**Table of lattice parameter a, formation energy and effective electron mass for crystals of space group I-42m**

We calculated the lattice parameter a, formation energy and effective electron mass of 18 crystals of space group I-42m with HSE06, using the unnamed plane-wave code, and collected the results in this table. The mean atomic mass isn't a calculated result. It follows directly from the formula.

```json
[
  {"crystal": "Cu2HgSiS4", "a (Å)": 5.470, "mean atomic mass (u)": 60.50, "formation energy (eV/atom)": -0.530, "electron mass (mₑ)": 0.212},
  {"crystal": "HfZnCu2S4", "a (Å)": 5.491, "mean atomic mass (u)": 62.40, "formation energy (eV/atom)": -0.953, "electron mass (mₑ)": 0.635},
  {"crystal": "ZnAl2SiAs4", "a (Å)": 5.661, "mean atomic mass (u)": 55.89, "formation energy (eV/atom)": -0.453, "electron mass (mₑ)": 0.337},
  {"crystal": "Cu2HgSiSe4", "a (Å)": 5.750, "mean atomic mass (u)": 83.96, "formation energy (eV/atom)": -0.424, "electron mass (mₑ)": 0.113},
  {"crystal": "Al4GeSb2Se", "a (Å)": 5.963, "mean atomic mass (u)": 62.88, "formation energy (eV/atom)": -0.332, "electron mass (mₑ)": 0.169},
  {"crystal": "Mg2GaAgSe4", "a (Å)": 6.019, "mean atomic mass (u)": 67.76, "formation energy (eV/atom)": -0.996, "electron mass (mₑ)": 0.172},
  {"crystal": "Ag2HgSnSe4", "a (Å)": 6.026, "mean atomic mass (u)": 106.37, "formation energy (eV/atom)": -0.337, "electron mass (mₑ)": 0.057},
  {"crystal": "Al2CuAgTe4", "a (Å)": 6.085, "mean atomic mass (u)": 91.97, "formation energy (eV/atom)": -0.482, "electron mass (mₑ)": 0.152},
  {"crystal": "Cu2HgGeTe4", "a (Å)": 6.190, "mean atomic mass (u)": 113.84, "formation energy (eV/atom)": -0.232, "electron mass (mₑ)": 0.047},
  {"crystal": "Zn2AlAgTe4", "a (Å)": 6.255, "mean atomic mass (u)": 97.00, "formation energy (eV/atom)": -0.554, "electron mass (mₑ)": 0.130},
  {"crystal": "Zn2GaAgTe4", "a (Å)": 6.257, "mean atomic mass (u)": 102.34, "formation energy (eV/atom)": -0.506, "electron mass (mₑ)": 0.107},
  {"crystal": "CdAu2SiTe4", "a (Å)": 6.317, "mean atomic mass (u)": 130.60, "formation energy (eV/atom)": -0.203, "electron mass (mₑ)": 0.040},
  {"crystal": "Ca2GaAgSe4", "a (Å)": 6.317, "mean atomic mass (u)": 71.70, "formation energy (eV/atom)": -1.227, "electron mass (mₑ)": 0.224},
  {"crystal": "CdAg2GeTe4", "a (Å)": 6.357, "mean atomic mass (u)": 113.90, "formation energy (eV/atom)": -0.268, "electron mass (mₑ)": 0.070},
  {"crystal": "NaZn2AlTe4", "a (Å)": 6.460, "mean atomic mass (u)": 86.39, "formation energy (eV/atom)": -0.677, "electron mass (mₑ)": 0.155},
  {"crystal": "GaAgHg2Te4", "a (Å)": 6.469, "mean atomic mass (u)": 136.15, "formation energy (eV/atom)": -0.341, "electron mass (mₑ)": 0.044},
  {"crystal": "Ca2GaAgTe4", "a (Å)": 6.674, "mean atomic mass (u)": 96.02, "formation energy (eV/atom)": -0.942, "electron mass (mₑ)": 0.216},
  {"crystal": "AlGaIn2S4", "a (Å)": 7.889, "mean atomic mass (u)": 56.82, "formation energy (eV/atom)": -0.745, "electron mass (mₑ)": 0.192}
]
```

- Crystals with a higher mean atomic mass tend to have a smaller effective electron mass.
- Ca2GaAgTe4 doesn't follow this tendency: its mean atomic mass is higher than that of Al4GeSb2Se (96.02 u against 62.88 u), yet its effective electron mass is larger (0.216 mₑ against 0.169 mₑ).
- Compare HfZnCu2S4 and Al4GeSb2Se: almost the same mean atomic mass, at 62.40 u and 62.88 u, but an effective electron mass of 0.635 mₑ against 0.169 mₑ.
- Among these, HfZnCu2S4 has the largest effective electron mass (0.635 mₑ) and CdAu2SiTe4 has the smallest effective electron mass (0.040 mₑ).
- For the 3 crystals that contain sulfur, the mean effective electron mass comes to 0.346 mₑ. The remaining crystals average 0.136 mₑ.

Not all of these crystals are necessarily possible to make. Calculations of this kind can't tell, and some of them exist only on paper.